**Crystals of two elements: width of the top valence band and c/a ratio**

The table below lists the width of the top valence band and c/a ratio of 17 crystals of two elements, calculated with PBE in the unnamed code.

| crystal | top valence band width (eV) | c/a |
|---|---|---|
| KF (NiAs type) | 0.3 | 1.764 |
| SiO2 (P3_121) | 0.6 | 1.097 |
| SiO2 (P3_221) | 0.6 | 1.097 |
| SiS2 (I-42d) | 0.6 | 1.543 |
| Al2O3 (corundum) | 0.6 | 2.729 |
| SiO2 (P4_12_12) | 0.6 | 1.396 |
| MgF2 (rutile) | 0.8 | 0.658 |
| TiO2 (anatase) | 0.8 | 2.555 |
| ZrO2 (P4_2/nmc) | 0.9 | 1.459 |
| HfO2 (P4_2/nmc) | 0.9 | 1.461 |
| ZnF2 (rutile) | 1.1 | 0.661 |
| AgI (wurtzite) | 1.2 | 1.635 |
| AlP (P6_422) | 1.8 | 2.257 |
| ZnS (wurtzite) | 2.0 | 1.640 |
| AlAs (wurtzite) | 2.4 | 1.644 |
| Mg3Sb2 (P-3m1) | 2.5 | 1.582 |
| SiC (wurtzite) | 3.9 | 1.641 |

In this table, the width of the top valence band and the c/a ratio show no clear relation to each other. For the 3 crystals that contain aluminium, the mean c/a ratio is 2.210, and for all the others it is 1.442. In the table, Al2O3 has the largest c/a ratio and MgF2 the smallest, with values of 2.729 and 0.658 respectively.